## Calculated mean nearest-neighbour distance and elastic constant C33 of crystals of space group P-3m1

For 10 crystals of space group P-3m1, the mean nearest-neighbour distance and elastic constant C33 were calculated with SevenNet-0, using SevenNet 0.13.0, and are collected in the following table.

```
crystal	mean nearest-neighbour distance (Å)	C33 (GPa)
KIn2AgSe2	2.932	54.10
Ni2IrSi6	2.348	224.45
ZrHfN2	2.278	484.20
Ti4Ru2CN	2.258	368.11
HfNbN2	2.228	511.99
ZrHfW2N4	2.215	682.22
Ti2InN3	2.175	371.93
Ti2VCN2	2.109	411.74
Rb2Al2Bi2O7	2.033	48.95
ZnCu2SiO4	1.864	426.12
```

No clear tendency is found when the mean nearest-neighbour distance is compared with the elastic constant C33 in this set. The largest mean nearest-neighbour distance in the table is found for KIn2AgSe2 (2.932 Å), and the smallest for ZnCu2SiO4 (1.864 Å).